## Shear modulus, Poisson's ratio and elastic constant C44 in a set of crystals of space group P-43m that contain tellurium

Calculations with PET-OMat-S in UPET provide the shear modulus, Poisson's ratio and elastic constant C44 of 11 crystals of space group P-43m that contain tellurium, which are given in the table below.

\begin{tabular}{lrrr}
\hline
crystal & shear modulus (GPa) & Poisson's ratio & C44 (GPa) \\
\hline
MgBe3Te4 & 25.41 & 0.2736 & 31.05 \\
MgCd3Te4 & 12.41 & 0.3409 & 17.59 \\
Cd4TeSe3 & 14.87 & 0.3390 & 21.07 \\
MgZn3Te4 & 18.13 & 0.3041 & 24.57 \\
Na3CaYTe4 & 6.16 & 0.3910 & 6.13 \\
Mn3ZnTe4 & 13.55 & 0.3495 & 18.81 \\
Zn4TeSe3 & 25.77 & 0.2843 & 35.02 \\
Mg3Ag2Te4 & 7.39 & 0.4084 & 9.30 \\
Mg4TeSe3 & 14.26 & 0.3459 & 19.82 \\
Hg4TeSe3 & 14.98 & 0.3341 & 22.10 \\
MgMn3Te4 & 11.54 & 0.3634 & 16.39 \\
\hline
\end{tabular}

The Poisson's ratio and the elastic constant C44 tend to move in opposite directions: where the Poisson's ratio is higher, the elastic constant C44 is usually lower. Mn3ZnTe4 and MgCd3Te4 form an exception: with Poisson's ratio values of 0.3495 and 0.3409, the elastic constant C44 of Mn3ZnTe4 (18.81 GPa) is higher than that of MgCd3Te4 (17.59 GPa). The Poisson's ratio ranges from 0.2736 for MgBe3Te4 to 0.4084 for Mg3Ag2Te4. The 3 crystals that contain zinc have a mean Poisson's ratio of 0.3126, while the others have one of 0.3495.